The table lists the volume per atom and formation energy of 17 crystals that contain germanium. All values were calculated with rev-vdW-DF2 in CP2K.

| crystal | volume per atom (Å³) | formation energy (eV/atom) |
|---|---|---|
| GeBi4Te7 (P-3m1) | 34.5 | −0.235 |
| GaGeSbTe4 (R3m) | 29.5 | −0.088 |
| Sc2GeTe4 (I-4m2) | 29.2 | −0.929 |
| Ga2Ge2Te5 (P-3m1) | 28.1 | −0.155 |
| Ge5Te4Se (I4/mmm) | 26.8 | −0.170 |
| GeSb2Se4 (R3m) | 26.6 | −0.249 |
| ScGeSbSe4 (I-4m2) | 25.6 | −0.663 |
| LaAlGe (I4_1md) | 23.8 | −0.731 |
| GeSnSe2S2 (P2/m) | 23.7 | −0.284 |
| Ge2SeS (R-3m) | 21.8 | −0.350 |
| GeS (rock salt) | 20.5 | −0.418 |
| ZrTiGe2 (Amm2) | 18.0 | −0.529 |
| HfNb3Si2Ge2 (Pm) | 16.7 | −0.456 |
| PdPt5SiGe2 (Amm2) | 15.4 | −0.418 |
| RuGe (P2_13) | 14.8 | −0.160 |
| Nb2Mo2Si7Ge (P4mm) | 14.5 | −0.353 |
| W3Si4Ge2 (C2/m) | 14.4 | −0.059 |

No clear link between the formation energy and the volume per atom appears in this table. No crystal in the table has a formation energy above that of W3Si4Ge2, which is −0.059 eV/atom. None has a formation energy below that of Sc2GeTe4, which is −0.929 eV/atom.